Here I collect 8 crystals that contain oxygen together with their band gap and effective electron mass. All values come from my own PBE+D3(BJ) calculations in CP2K. Before these calculations, the structures had been relaxed with another method, namely LDA.

\begin{tabular}{lrrr}
\hline
crystal & structure & band gap (eV) & electron mass (mₑ) \\
\hline
BaSrCuBrO2 & R-3m & 2.522 & 0.96 \\
La2AlGaO6 & R-3 & 4.383 & 0.92 \\
LaAlO3 & R-3c & 3.938 & 0.58 \\
Sr2CuBrO2 & R-3m & 2.650 & 0.93 \\
AlGa2InO6 & R3 & 2.883 & 0.26 \\
BaSrCuBrO2 & R3m & 2.532 & 0.96 \\
SiCO4 & Cmmm & 2.249 & 0.48 \\
Ba2CuBrO2 & R-3m & 2.341 & 0.88 \\
\hline
\end{tabular}

- The band gap ranges from 2.249 eV for SiCO4 up to 4.383 eV for La2AlGaO6.
- If there is a connection between band gap and effective electron mass in these crystals, the table does not show it clearly.
- Splitting the table into the 3 crystals that contain aluminium and the rest, I find mean values of band gap of 3.735 eV and 2.459 eV.

As a rule, the band gaps I get from PBE+D3(BJ) are smaller than those measured. I should add that calculations of this kind cannot show whether every crystal here can be made. Some exist only on paper.